Computed density of states near the Fermi level, density and volume per atom for crystals that contain antimony

Below are 12 crystals that contain antimony. Their density of states near the Fermi level, density and volume per atom were calculated with LDA. The program was Quantum ESPRESSO 7.5.

```
crystal       structure  DOS within 0.2 eV of the Fermi level (states/eV per atom)  density (g/cm³)  volume per atom (Å³)
Au2BiSb          P4/mmm                                                      0.486            13.42                  22.4
FeSb          NiAs type                                                      0.872             9.06                  16.3
Ni6SbS2            I4mm                                                      0.773             7.94                  12.5
In3Sb              Pmm2                                                      0.462             7.65                  25.3
MgNiSb     half-Heusler                                                      0.454             6.47                  17.5
MgCuSb     half-Heusler                                                      0.139             6.17                  18.8
AlGa3SbN3          P3m1                                                      0.167             5.75                  14.4
AlSb          NiAs type                                                      0.390             5.47                  22.6
NaZnSb           P4/nmm                                                      0.105             5.15                  22.6
AlBSb2              R3m                                                      0.068             5.13                  22.8
AlBSbN             P3m1                                                      0.105             5.11                  14.1
Al2SbP             R-3m                                                      0.368             4.53                  18.9
```

The density ranges from 4.53 g/cm³ for Al2SbP to 13.42 g/cm³ for Au2BiSb. The density of states near the Fermi level and the density tend to rise together. There may be exceptions. Compare Al2SbP with NaZnSb. Al2SbP has a density of states near the Fermi level of 0.368 states/eV per atom, NaZnSb one of 0.105 states/eV per atom. Still, Al2SbP has a lower density, with 4.53 g/cm³ against 5.15 g/cm³. Compare AlSb with MgCuSb. The density of states near the Fermi level is 0.390 states/eV per atom for AlSb and 0.139 states/eV per atom for MgCuSb. AlSb thus has the higher density of states near the Fermi level. Its density is nevertheless lower, with 5.47 g/cm³ versus 6.17 g/cm³. This is another exception. Split the table into two groups. The 5 crystals that contain aluminium have a mean density of 5.20 g/cm³. The rest have a mean of 7.98 g/cm³.